The table lists the volume per atom and minimum optical phonon frequency of 11 crystals that contain mercury, calculated with SevenNet-0 in SevenNet 0.13.0. Mean atomic masses come straight from the formula, not from the calculations.

```
crystal                mean atomic mass (u)  volume per atom (Å³)  min. optical phonon at Γ (cm⁻¹)
LuHgSn (half-Heusler)                164.76                  26.7                             95.3
La6InHgC2 (P4/mmm)                   117.29                  28.7                             32.3
Zn4HgS5 (R3m)                         62.24                  21.5                             31.6
Zn3HgO4 (P3m1)                        57.59                  13.7                             23.5
Mg7HgTe8 (Pm)                         86.97                  34.8                             23.1
Zn5HgO6 (P3m1)                        51.96                  13.2                             20.6
Hg2Pb2Te2SeS (Pmm2)                  147.73                  37.5                             10.3
Hg8Te3Se2S3 (P4mm)                   140.10                  35.2                            -46.1
CaHgAs (P6_3/mmc)                    105.20                  24.6                            -62.6
Hg3Pb3Te5S (Pmmm)                    157.79                  31.3                           -122.4
Mg5HgO6 (P-6m2)                       34.84                  12.7                           -136.7
```

On the whole, the mean atomic mass is higher where the volume per atom is larger. Mg7HgTe8 goes against this tendency. Its volume per atom is larger than that of LuHgSn (34.8 Å³ against 26.7 Å³), yet its mean atomic mass, 86.97 u, is lower than the 164.76 u of LuHgSn. Take Mg7HgTe8 (volume per atom 34.8 Å³, mean atomic mass 86.97 u) and Hg8Te3Se2S3 (volume per atom 35.2 Å³, mean atomic mass 140.10 u): nearly the same volume per atom, but clearly different mean atomic mass. A reminder for the table of phonon frequencies: imaginary frequencies are written as negative numbers, and their presence means the structure is unstable in this form. These results say nothing about whether every crystal listed can actually be made. Some are known only on paper.